Density and mean nearest-neighbour distance computed for crystals of three elements

Listed below are 8 crystals of three elements with their density and mean nearest-neighbour distance, as calculated with PBEsol in the unnamed code.

```
crystal           density (g/cm³)  mean nearest-neighbour distance (Å)
AlFe2Sn (P-3m1)               8.2                                 2.48
CuAgBr2 (R-3m)                6.7                                 2.69
HfTiSi4 (P2_1/m)              6.3                                 2.52
Ag5PS4 (Cmc2_1)               6.0                                 2.34
Y3Sc4N7 (R-3m)                5.2                                 2.30
MgCo3O4 (P3m1)                4.9                                 1.93
ZrTiS4 (P-4m2)                3.9                                 2.47
Ge6Se7S5 (P1)                 3.8                                 2.29
```

No crystal in the table exceeded CuAgBr2 in mean nearest-neighbour distance, which came to 2.69 Å, and none fell below MgCo3O4, at 1.93 Å. The table showed a tendency for crystals of larger mean nearest-neighbour distance to have a higher density. Not every crystal followed this tendency. ZrTiS4, with a mean nearest-neighbour distance of 2.47 Å, had a larger mean nearest-neighbour distance than Y3Sc4N7 (2.30 Å), yet its density of 3.9 g/cm³ was lower than the 5.2 g/cm³ of Y3Sc4N7. Although the mean nearest-neighbour distance of AlFe2Sn (2.48 Å) was close to that of ZrTiS4 (2.47 Å), the density differed markedly between them, 8.2 g/cm³ against 3.9 g/cm³.